### A table of band gaps for crystals that contain lanthanum

Calculations with HSE06@PBE, carried out in GPAW, give the band gaps of the 9 crystals that contain lanthanum listed below. The crystal structures had been relaxed beforehand with PBEsol. Derived from the formula alone, the mean atomic mass is not a calculated result.

```
crystal    structure  mean atomic mass (u)  band gap (eV)
LaTaO4          C2/m                 63.98           5.52
NaLaHf2O6       Pmm2                 61.49           5.58
LaAl2BiO6      P-3m1                 49.78           3.25
LaAl2BiO6     P4/nbm                 49.78           4.31
LaAlH6          R-3m                 21.49           3.45
LaAlO3        I4/mcm                 42.78           5.27
LaLuY2O6          Pm                 58.77           5.85
LaLuTa2O8         P2                 66.98           5.90
LaTaO4        Cmc2_1                 63.98           5.28
```

Among these crystals, the largest band gap belongs to LaLuTa2O8 (5.90 eV) and the smallest band gap to LaAl2BiO6 (P-3m1) (3.25 eV). In most cases, a crystal with a larger band gap also has a higher mean atomic mass.

LaLuY2O6 and LaTaO4 (Cmc2_1) run against this tendency: the band gap of LaLuY2O6 is larger (5.85 eV against 5.28 eV), yet its mean atomic mass is lower (58.77 u against 63.98 u). The 4 crystals that contain aluminium have a mean band gap of 4.07 eV, the others one of 5.63 eV. Close in band gap (5.27 eV and 5.28 eV), the crystals LaAlO3 and LaTaO4 (Cmc2_1) are far apart in mean atomic mass, at 42.78 u and 63.98 u.